The table below lists 8 point defects in crystals that contain phosphorus with their gap between filled and empty levels and maximum atomic spin moment, all of them calculated with r2SCAN in the unnamed plane-wave code. Before any of this, the structures had been relaxed with a different method, PBE.

```
crystal    crystal structure                                                                                         defect  gap between filled and empty levels (eV)  max. spin moment of an atom (μB)
GaInP2                Pmn2_1  P vacancy (next to 1 Ga and 3 In), −2.25% biaxial strain in the (001) plane, cell of 31 atoms                                     0.000                               0.1
GaInAsP                   Cm                                                               P interstitial, cell of 37 atoms                                     0.423                               0.2
SnPN3                   Amm2                                                                    P vacancy, cell of 29 atoms                                     0.312                               1.0
Al5As3P2                 R3m                                                     Al vacancy (site 3 of 5), cell of 69 atoms                                     0.223                               0.3
Li2PNO6                  R32                                                                                       12.5% Pt                                     0.000                               0.8
Y2P3H6F3                P321                                                               P interstitial, cell of 43 atoms                                     0.848                               0.1
KCrP2S7                   C2                                                                                       4.76% As                                     1.310                               2.7
Al2P3H3O9             P6_3/m                                                                      N-doped, cell of 34 atoms                                     1.791                               0.5
```

Knowing the maximum atomic spin moment of a crystal here doesn't tell you much about its gap between filled and empty levels, since the two aren't related in any obvious way.